What follows is a table of Poisson's ratio and longitudinal speed of sound for 8 crystals that contain chlorine, all of it calculated with PBEsol in Quantum ESPRESSO.

```
crystal   structure  Poisson's ratio  longitudinal speed of sound (km/s)
Na4ClF3       Pm-3m           0.2419                                 5.3
SrCaPCl      P4/mmm           0.2185                                 5.2
SrHCl      P6_3/mmc           0.2245                                 4.5
BaSr2Cl6        P-6           0.3122                                 4.2
Li2ICl       P4/mmm           0.2371                                 3.8
AgCl      rock salt           0.4341                                 3.4
Ag2ICl         P3m1           0.4406                                 2.7
TlCl           Cmcm           0.3477                                 2.1
```

Of all the crystals in the table, Na4ClF3 has the highest longitudinal speed of sound, 5.3 km/s. The lowest longitudinal speed of sound, 2.1 km/s, belongs to TlCl. The Poisson's ratio and the longitudinal speed of sound largely move against each other: the higher the one, the lower the other, as a rule. Na4ClF3 and SrHCl break the pattern. With 0.2419, Na4ClF3 has the higher Poisson's ratio (against 0.2245 for SrHCl), while its longitudinal speed of sound of 5.3 km/s is higher than the 4.5 km/s of SrHCl. Splitting the table in two, I get a mean longitudinal speed of sound of 4.6 km/s for the 3 crystals that contain strontium and of 3.5 km/s for the rest.